Density and mean nearest-neighbour distance of crystals that contain zirconium: calculated values

We calculated the density and mean nearest-neighbour distance of 10 crystals that contain zirconium using PET-OMAD-S as implemented in UPET. The table below collects the values. No calculation was needed for the mean atomic mass, which followed from each formula.

| crystal | structure | density (g/cm³) | mean nearest-neighbour distance (Å) | mean atomic mass (u) |
|---|---|---|---|---|
| ZrTiO4 | P4/nbm | 5.4 | 1.913 | 33.8 |
| ZrHfO4 | Pban | 8.4 | 2.051 | 55.6 |
| ZrTi6N7 | C2/m | 5.8 | 2.087 | 34.0 |
| Zr2NbO6 | P-3m1 | 6.5 | 2.154 | 41.3 |
| BaZr2PbO6 | I4mm | 7.1 | 2.179 | 62.3 |
| BaCaZr2O6 | Cmmm | 5.4 | 2.192 | 45.6 |
| ZrHfN2 | P-3m1 | 10.7 | 2.250 | 74.4 |
| CaZrIr4 | Pmma | 14.7 | 2.718 | 150.0 |
| Zr3HfSi4 | Pmmn | 6.7 | 2.722 | 70.6 |
| ZrInAu | half-Heusler | 10.1 | 2.780 | 134.3 |

Broadly, the crystals with the higher mean atomic masses were also those with the larger mean nearest-neighbour distances. Not every pair followed this tendency. ZrHfO4 had the higher mean atomic mass (55.6 u against 41.3 u for Zr2NbO6), yet its mean nearest-neighbour distance was smaller: 2.051 Å against 2.154 Å. The mean nearest-neighbour distance ranged from 1.913 Å for ZrTiO4 to 2.780 Å for ZrInAu.